### The maximum gap near the Fermi level, distance to the site's neighbours and change in volume per atom of point defects in crystals that contain aluminium

For 14 point defects in crystals that contain aluminium, we calculated the maximum gap near the Fermi level, distance to the site's neighbours and change in volume per atom with PBEsol in GPAW, and the results are listed in the table.

```
crystal    crystal structure                      defect  max. gap near the Fermi level (eV)  mean distance to neighbours (Å)  change in volume (%)
AlBN2                 Pmc2_1  Si-doped, cell of 32 atoms                                 2.4                           1.8110                   2.8
Al4C3                   R-3m  Si-doped, cell of 28 atoms                                 1.4                           1.9178                  -1.2
ScAlCu2O4              P-3m1   F-doped, cell of 32 atoms                                 1.6                           1.9432                   0.4
AlN                 wurtzite                     6.25% O                                 3.7                           1.9600                   1.0
ScAlGaN3                P3m1  Zr-doped, cell of 24 atoms                                 1.1                           2.2016                   0.8
AlBAs2            I2_12_12_1  Se-doped, cell of 32 atoms                                 0.6                           2.2316                  -0.2
Al2CS                    R3m   P-doped, cell of 28 atoms                                 0.9                           2.3369                   3.1
Al5GaAsP5                 Cm                       20% S                                 1.4                           2.4013                  -1.1
AlGa5As6                P3m1  Zn-doped, cell of 36 atoms                                 0.4                           2.4288                  -0.3
AlGaSbAs                Pmm2  Zn-doped, cell of 32 atoms                                 0.2                           2.5244                  -0.4
Al2AsP                   R3m  Se-doped, cell of 52 atoms                                 1.3                           2.5245                  -0.3
Ga3AlAs4                  Cm                    6.25% Se                                 0.5                           2.5660                   0.9
Al2GaAs3                P3m1  Sb-doped, cell of 24 atoms                                 0.9                           2.5888                   1.9
AlGaInAs3               P3m1  Se-doped, cell of 24 atoms                                 0.2                           2.6569                   1.3
```

A larger distance to the site's neighbours usually goes with a smaller maximum gap near the Fermi level in this table. This is a tendency, and it has exceptions. Se-doped Al2AsP and Se-doped AlBAs2 run against this: Se-doped Al2AsP has the larger distance to the site's neighbours (2.5245 Å against 2.2316 Å), yet its maximum gap near the Fermi level is larger (1.3 eV against 0.6 eV). Among the crystals that contain arsenic, of which there are 8, the distance to the site's neighbours averages 2.4903 Å. The rest of the table averages 2.0284 Å.